Computed electron affinity, band gap and ionisation energy of selected films with (110) faces

The table below lists the electron affinity, band gap and ionisation energy of 6 films with (110) faces, calculated with optB88-vdW in SIESTA. The calculations start from structures that had been relaxed beforehand with r2SCAN.

```
crystal,crystal structure,film,electron affinity (eV),band gap (eV),ionisation energy (eV)
Al4CO4(110),Cmc2_1,9.6 Å,4.15,0.2,4.3
InSb(110),zinc blende,13.8 Å,4.07,0.5,4.5
ZnSnSb2(110),I-42d,4.4 Å,4.29,0.6,4.8
SiGe(110),zinc blende,"9.8 Å, H-capped",3.42,1.2,4.6
Ba2MgSO6(110),Fm-3m,11.0 Å,3.52,1.2,4.8
Rb2SiF6(110),Fm-3m,8.9 Å,1.26,6.9,8.1
```

At 8.1 eV, the ionisation energy of Rb2SiF6(110) is the highest listed here. The lowest value, 4.3 eV, is that of Al4CO4(110). Taken as a whole, the table shows a tendency for the band gap to be larger in crystals whose ionisation energy is higher. For ZnSnSb2(110) (ionisation energy 4.8 eV, band gap 0.6 eV) and SiGe(110) (ionisation energy 4.6 eV, band gap 1.2 eV), the tendency fails: the higher ionisation energy belongs to ZnSnSb2(110), yet its band gap is smaller.